The table lists the density, band gap and mean nearest-neighbour distance of 9 crystals of space group Cm, calculated with LDA in GPAW 26.7.0. Unlike the other columns, the mean atomic mass is fixed by the formula alone.

| crystal | mean atomic mass (u) | density (g/cm³) | band gap (eV) | mean nearest-neighbour distance (Å) |
|---|---|---|---|---|
| Ga4AsP3 | 55.84 | 4.50 | 1.32 | 2.36 |
| Al6As5P | 47.29 | 3.57 | 1.31 | 2.40 |
| Ga2SeS | 62.62 | 4.70 | 1.06 | 2.36 |
| Al2InSb2As | 81.20 | 4.88 | 0.63 | 2.54 |
| AlGa2InSb4 | 96.04 | 5.48 | 0.28 | 2.64 |
| AlGa3In2As6 | 76.28 | 5.30 | 0.23 | 2.46 |
| Si2GeSn | 61.88 | 4.39 | 0.00 | 2.42 |
| GaIn4As5 | 90.36 | 5.71 | 0.00 | 2.55 |
| InAuSn | 143.50 | 10.26 | 0.00 | 2.81 |

Compared pair by pair, the crystal whose mean atomic mass is higher usually has the larger mean nearest-neighbour distance too. Ga2SeS and Al6As5P go against this tendency. Ga2SeS has the higher mean atomic mass (62.62 u against 47.29 u), yet its mean nearest-neighbour distance is smaller: 2.36 Å against 2.40 Å.